Density of states near the Fermi level and work function across films with (010) faces

For 13 films with (010) faces, the table gives the density of states near the Fermi level and work function as calculated with PBEsol in Quantum ESPRESSO 7.5.

```
crystal,crystal structure,film,DOS within 0.2 eV of the Fermi level (states/eV per atom),work function (eV)
CoNiRu(010),Imm2,3.5 Å,2.418,5.14
RhIr3(010),C2/m,8.1 Å,1.292,4.97
NiAs2(010),Pnnm,11.5 Å,0.488,4.88
CoTe2(010),Pnnm,12.4 Å,0.449,4.78
Ni2SiGe(010),P2_1/m,10.1 Å,0.390,4.77
NbMo(010),Cmmm,13.6 Å,0.799,4.60
Ti2Al3Ru(010),–,"12 Å, Ru at the surface",0.792,4.43
Ti2VSi2Ge(010),–,"9 Å, V at the surface",0.777,4.32
Al3Ni(010),Pnma,11.0 Å,0.347,3.87
TiMoSi2(010),P-6m2,7.3 Å,0.800,3.83
ZrNi(010),Cmcm,19.7 Å,0.837,3.66
Ti3NbCN3(010),Cm,7.5 Å,0.477,3.41
NaCa2MgSi2(010),–,"9 Å, Na at the surface",0.622,2.93
```

The work function and the density of states near the Fermi level show no clear relation in this table. CoNiRu(010) has the highest density of states near the Fermi level in the table (2.418 states/eV per atom), and Al3Ni(010) has the lowest density of states near the Fermi level (0.347 states/eV per atom).